Volume per atom, minimum direct gap and lattice parameter c of crystals of space group P-31m

Calculations with rev-vdW-DF2 in CP2K provide the volume per atom, minimum direct gap and lattice parameter c of the 10 crystals of space group P-31m compiled below. Mean atomic masses were determined from the formulas and are not computed results.

| crystal | volume per atom (Å³) | minimum direct gap (eV) | mean atomic mass (u) | c (Å) |
|---|---|---|---|---|
| Li2HfF6 | 11.1 | 7.9 | 34.04 | 4.6335 |
| CaSb2O6 | 14.1 | 2.2 | 42.18 | 5.0167 |
| PbSb2O6 | 15.5 | 2.0 | 60.75 | 5.4105 |
| Pt2SnS6 | 20.9 | 1.0 | 77.91 | 5.5553 |
| ScI3 | 38.1 | 2.0 | 106.41 | 6.8521 |
| AsI3 | 38.1 | 1.9 | 113.91 | 6.8886 |
| SbI3 | 42.3 | 1.8 | 125.62 | 6.9795 |
| YI3 | 42.3 | 2.7 | 117.40 | 6.9808 |
| BiI3 | 44.0 | 2.2 | 147.42 | 7.0205 |
| AlGeTe3 | 30.7 | 0.9 | 96.48 | 7.1795 |

Crystals with a larger volume per atom tend to have a larger lattice parameter c. Comparing SbI3 with AlGeTe3 gives a counterexample. The volume per atom of SbI3 (42.3 Å³) exceeds that of AlGeTe3 (30.7 Å³), while the lattice parameter c of SbI3 (6.9795 Å) is smaller than that of AlGeTe3 (7.1795 Å). Separating the 5 crystals that contain iodine from the others gives mean lattice parameter c values of 6.9443 Å and 5.5591 Å, respectively.